For 11 crystals that contain tantalum we have calculated the maximum zone-centre phonon frequency without LO shift and mean nearest-neighbour distance with PBEsol, using VASP, and the results are collected in the following table. The mean atomic mass in the table is not a result of the calculations. It follows directly from the formula.

| crystal | mean atomic mass (u) | max. phonon at Γ, no LO shift (cm⁻¹) | mean nearest-neighbour distance (Å) |
|---|---|---|---|
| TaRu (CsCl type) | 141.01 | 143.65 | 2.72 |
| SrTaSe2 (P-6m2) | 106.63 | 257.68 | 2.71 |
| TaGaPt (half-Heusler) | 148.58 | 201.76 | 2.59 |
| Ta2Al3Co (R-3m) | 83.63 | 552.22 | 2.58 |
| TaNb3P4 (C2) | 72.95 | 411.45 | 2.51 |
| TaVSi (P3m1) | 86.66 | 412.03 | 2.50 |
| TaMo2SbN2 (P4mm) | 87.10 | 552.42 | 2.25 |
| TaNbN2 (Pmm2) | 75.47 | 588.07 | 2.21 |
| TaWN2 (Pmm2) | 98.20 | 602.01 | 2.20 |
| TaCr3CN3 (P3m1) | 48.87 | 750.84 | 2.04 |
| TaVO4 (P-4m2) | 49.31 | 697.61 | 1.99 |

The maximum zone-centre phonon frequency without LO shift spans a range from 143.65 cm⁻¹ for TaRu up to 750.84 cm⁻¹ for TaCr3CN3. As a broad tendency, the crystals with the higher maximum zone-centre phonon frequency without LO shift are those with the smaller mean nearest-neighbour distance, but the tendency admits exceptions. The tendency does not hold for SrTaSe2 and TaGaPt. Here the crystal with the higher maximum zone-centre phonon frequency without LO shift, SrTaSe2 (257.68 cm⁻¹ against 201.76 cm⁻¹), has the larger mean nearest-neighbour distance: 2.71 Å against 2.59 Å. Averaged over the 4 crystals that contain nitrogen, the maximum zone-centre phonon frequency without LO shift comes to 623.34 cm⁻¹, compared with 382.34 cm⁻¹ for the rest.